**The bulk modulus, volume per atom and formation energy of crystals that contain aluminium**

We look at the bulk modulus, volume per atom and formation energy of 15 crystals that contain aluminium. The numbers are calculated, not measured. The method is PET-MAD-S 1.6+D3(BJ), and the program is UPET.

```
crystal               bulk modulus (GPa)  volume per atom (Å³)  formation energy (eV/atom)
YSc4AlN6 (Pm)                      179.6                11.327                       −2.03
Al4GaInN6 (P1)                     193.9                11.229                       −1.25
ScAl2InN4 (R3m)                    234.7                 9.974                       −1.24
Y2AlGa2InN6 (P1)                   159.1                13.602                       −1.12
V3Al3N8 (R-3m)                     226.6                 9.546                       −1.04
Al3GaIn2N6 (Cm)                    185.9                12.018                       −0.96
Al4TeSe2S (R3m)                     29.0                25.436                       −0.74
Al4AsP3 (I2_12_12_1)                78.6                20.793                       −0.68
LiZrAlPd (F-43m)                   116.9                15.635                       −0.64
Al7InAs2P6 (C2)                     76.2                21.376                       −0.64
Al2InAsP2 (P3m1)                    72.0                22.669                       −0.55
AlGa2In3N6 (Cm)                    168.6                13.061                       −0.54
AlIn2As2P (Cm)                      65.4                25.174                       −0.45
Al3Sb2As (Imm2)                     57.0                26.774                       −0.33
VAlC2 (R3m)                        173.8                11.638                        0.06
```

A larger volume per atom usually means a lower bulk modulus in this table. The link is a tendency, not an exact one. ScAl2InN4 and V3Al3N8 do not fit the tendency. ScAl2InN4 has a larger volume per atom (9.974 Å³, against 9.546 Å³ for V3Al3N8). Its bulk modulus is higher all the same (234.7 GPa, against 226.6 GPa). Among the crystals that contain nitrogen, 7 in all, the mean bulk modulus is 192.6 GPa. Among the remaining ones it is 83.6 GPa.